Computed bulk moduli for crystals that contain rhodium

Calculations with LDA in the unnamed code have now been completed for 13 crystals that contain rhodium, and the table presents the resulting bulk moduli. It should be stated that the mean atomic mass follows from the formula alone and is not a calculated quantity.

```json
[
  {"crystal": "Mg2Rh (I4/mmm)", "bulk modulus (GPa)": 64, "mean atomic mass (u)": 51},
  {"crystal": "RhB (P6_3/mmc)", "bulk modulus (GPa)": 314, "mean atomic mass (u)": 57},
  {"crystal": "SiRh (P2_13)", "bulk modulus (GPa)": 259, "mean atomic mass (u)": 65},
  {"crystal": "MgRh6P4 (P-6m2)", "bulk modulus (GPa)": 243, "mean atomic mass (u)": 70},
  {"crystal": "ScRh3C (Pm-3m)", "bulk modulus (GPa)": 256, "mean atomic mass (u)": 73},
  {"crystal": "GeRh (Pnma)", "bulk modulus (GPa)": 174, "mean atomic mass (u)": 88},
  {"crystal": "YRh (CsCl type)", "bulk modulus (GPa)": 132, "mean atomic mass (u)": 96},
  {"crystal": "MoRh (P-6m2)", "bulk modulus (GPa)": 306, "mean atomic mass (u)": 99},
  {"crystal": "NbRh3 (Pm-3m)", "bulk modulus (GPa)": 301, "mean atomic mass (u)": 100},
  {"crystal": "SmRh2 (Fd-3m)", "bulk modulus (GPa)": 167, "mean atomic mass (u)": 119},
  {"crystal": "LaRh (Cmcm)", "bulk modulus (GPa)": 91, "mean atomic mass (u)": 121},
  {"crystal": "HfRh3 (Pm-3m)", "bulk modulus (GPa)": 264, "mean atomic mass (u)": 122},
  {"crystal": "HoRh (CsCl type)", "bulk modulus (GPa)": 127, "mean atomic mass (u)": 134}
]
```

For these crystals, mean atomic mass and bulk modulus appear to vary independently of each other. LaRh and HfRh3 have nearly the same mean atomic mass (121 u and 122 u) but clearly different values of bulk modulus (91 GPa and 264 GPa).